## Calculated minimum optical phonon frequency, volume per atom and maximum zone-centre phonon frequency without LO shift for crystals of three elements

The table below lists the minimum optical phonon frequency, volume per atom and maximum zone-centre phonon frequency without LO shift of 17 crystals of three elements, all calculated with r2SCAN in the unnamed plane-wave code.

<table>
<tr><th>crystal</th><th>min. optical phonon at Γ (cm⁻¹)</th><th>volume per atom (Å³)</th><th>max. phonon at Γ, no LO shift (cm⁻¹)</th></tr>
<tr><td>BaHgS2 (R-3m)</td><td>59</td><td>39.034</td><td>369.6</td></tr>
<tr><td>MgV2O6 (C2/m)</td><td>107</td><td>12.962</td><td>1015.2</td></tr>
<tr><td>GaAlN2 (P-6m2)</td><td>−304</td><td>10.438</td><td>684.6</td></tr>
<tr><td>In4PN3 (P-43m)</td><td>98</td><td>17.838</td><td>499.9</td></tr>
<tr><td>Al5GaAs6 (Pmm2)</td><td>65</td><td>22.864</td><td>388.2</td></tr>
<tr><td>Cu2GeSe3 (Imm2)</td><td>53</td><td>21.570</td><td>269.7</td></tr>
<tr><td>ZnCd3Se4 (P3m1)</td><td>28</td><td>27.295</td><td>220.8</td></tr>
<tr><td>ScGa3C3 (P-6m2)</td><td>63</td><td>13.941</td><td>609.1</td></tr>
<tr><td>HfNbN (P4/nmm)</td><td>121</td><td>14.053</td><td>527.4</td></tr>
<tr><td>WSi3O8 (Immm)</td><td>217</td><td>8.696</td><td>942.8</td></tr>
<tr><td>Cd3TeS2 (P-3m1)</td><td>51</td><td>22.763</td><td>249.0</td></tr>
<tr><td>Ga5AsP4 (Imm2)</td><td>78</td><td>20.721</td><td>386.1</td></tr>
<tr><td>SrCaO4 (I422)</td><td>172</td><td>12.595</td><td>875.9</td></tr>
<tr><td>Mg3Zn2S5 (I4/mmm)</td><td>24</td><td>17.063</td><td>335.4</td></tr>
<tr><td>CuIrW2 (Pmm2)</td><td>81</td><td>14.360</td><td>230.3</td></tr>
<tr><td>InAlN2 (Pmn2_1)</td><td>106</td><td>12.741</td><td>736.7</td></tr>
<tr><td>CaHfN2 (I4_1/amd)</td><td>−206</td><td>12.879</td><td>562.8</td></tr>
</table>

The maximum zone-centre phonon frequency without LO shift and the volume per atom mostly ran in opposite directions: crystals with a higher maximum zone-centre phonon frequency without LO shift generally showed a smaller volume per atom. The tendency did not hold for Al5GaAs6 and CuIrW2. Although the maximum zone-centre phonon frequency without LO shift of Al5GaAs6 was higher (388.2 cm⁻¹, compared with 230.3 cm⁻¹), its volume per atom came out larger (22.864 Å³, compared with 14.360 Å³). Another exception was found for MgV2O6 and GaAlN2. Although the maximum zone-centre phonon frequency without LO shift of MgV2O6 was higher (1015.2 cm⁻¹, compared with 684.6 cm⁻¹ for GaAlN2), its volume per atom of 12.962 Å³ was larger than the 10.438 Å³ of GaAlN2. Splitting the table gave a mean volume per atom of 26.287 Å³ for the 3 crystals that contain sulfur and of 15.925 Å³ for the rest. The largest volume per atom in the table was found for BaHgS2 (39.034 Å³), the smallest volume per atom for WSi3O8 (8.696 Å³).

We listed imaginary phonon frequencies as negative numbers in the table. A negative frequency therefore meant that the structure was not stable in this form.